Computed longitudinal speed of sound and density for a set of crystals of space group Cm

Listed below are 11 crystals of space group Cm together with their longitudinal speed of sound and density, as calculated with PET-OMat-S in UPET 0.3.1.

| crystal | longitudinal speed of sound (km/s) | density (g/cm³) |
|---|---|---|
| Ti3CrCN3 | 9.22 | 5.4 |
| ScAl2Ga3N6 | 7.90 | 4.6 |
| WMoN3F3 | 5.50 | 4.9 |
| TiTaSiGe | 5.07 | 8.5 |
| AlGa2In2As4P | 4.63 | 4.8 |
| Si2Ge7Sn3 | 4.47 | 4.9 |
| Al2Ga2Sb3As | 4.40 | 4.6 |
| FeCoNi4Pt3 | 4.17 | 13.6 |
| Cu3Sn2Sb2 | 3.41 | 7.7 |
| Ag2HgSnSe2S2 | 3.35 | 5.8 |
| Cs3K9Zn2Se8 | 2.96 | 3.2 |

In this table, the longitudinal speed of sound and the density show no clear relation to each other. In this set, no crystal exceeds FeCoNi4Pt3 in density (13.6 g/cm³), and none falls below Cs3K9Zn2Se8 (3.2 g/cm³).